### Table of mean nearest-neighbour distance and formation energy for crystals that contain carbon

The unnamed code was used to calculate mean nearest-neighbour distance and formation energy at the PBEsol level for 12 crystals that contain carbon, and the table reports the values obtained. The column for mean atomic mass is derived from the composition alone.

| crystal | mean nearest-neighbour distance (Å) | mean atomic mass (u) | formation energy (eV/atom) |
|---|---|---|---|
| Fe4C3O (R-3m) | 1.92 | 34.43 | 0.07 |
| HfMoSi2C4 (P3m1) | 1.94 | 47.33 | 0.09 |
| ScNi6TeC2S (Pm) | 1.99 | 52.80 | -0.16 |
| TiAlCN (P3m1) | 2.00 | 25.22 | -0.81 |
| HfC (R3m) | 2.15 | 95.25 | -0.34 |
| TaNbC2 (P-6) | 2.15 | 74.47 | -0.11 |
| Nb2C (Fd-3m) | 2.17 | 65.94 | -0.46 |
| Zr4TaV3C4N4 (P3m1) | 2.17 | 50.17 | -0.70 |
| TaNb5CN5 (P3m1) | 2.18 | 60.63 | -1.07 |
| TiTa3C4 (Pmmm) | 2.19 | 79.85 | -0.79 |
| Hf3Nb2CN4 (R-3m) | 2.22 | 78.93 | -1.50 |
| Hf4C3N (Pm-3m) | 2.29 | 95.50 | -1.28 |

Formation energy and mean nearest-neighbour distance tend to move in opposite directions in this table. Nb2C and TiAlCN deviate from this tendency. Nb2C has the higher formation energy of the two (-0.46 eV/atom against -0.81 eV/atom), yet its mean nearest-neighbour distance is larger than that of TiAlCN (2.17 Å against 2.00 Å). The largest value of formation energy is found for HfMoSi2C4, the smallest for Hf3Nb2CN4. The two values are 0.09 eV/atom and -1.50 eV/atom. Of the crystals in the table, 5 contain nitrogen. Their mean formation energy is -1.07 eV/atom, compared with -0.24 eV/atom for the others.